Below are the mean nearest-neighbour distance and band gap of 18 crystals of space group P1 that contain oxygen, all calculated with PBEsol using the unnamed code.

```
crystal        mean nearest-neighbour distance (Å)  band gap (eV)
SiO2                                          1.62            5.8
ZrSi3Ge2O12                                   1.67            4.3
Hf3Si4GeO16                                   1.70            4.7
Li8Se3SO16                                    1.70            4.2
ZrHf2Si3O12                                   1.71            4.7
SiGe3N4O2                                     1.74            3.2
TaV3O10                                       1.74            1.8
TaNbV2O10                                     1.77            1.7
TiGe3N4O2                                     1.80            2.9
Ti5V3O16                                      1.85            0.0
Sc7Ga5Ge6O30                                  1.85            3.3
Sc3AlGa4O12                                   1.88            3.1
ScAlGa4In2O12                                 1.92            2.2
TaNb5O15                                      1.92            2.7
Ti2NbVO8                                      1.92            0.0
ScGa2InO6                                     1.93            2.2
Al2GaInS5O                                    2.15            1.3
Pb2BiSb3S6O6                                  2.23            0.4
```

Of the crystals in the table, Pb2BiSb3S6O6 has the largest mean nearest-neighbour distance, at 2.23 Å, and SiO2 has the smallest mean nearest-neighbour distance, at 1.62 Å. The band gap and the mean nearest-neighbour distance tend to move in opposite directions in this set. An exception to this is ScGa2InO6. Its band gap (2.2 eV) is larger than that of Ti5V3O16 (0.0 eV), yet its mean nearest-neighbour distance (1.93 Å) is larger than the 1.85 Å of Ti5V3O16.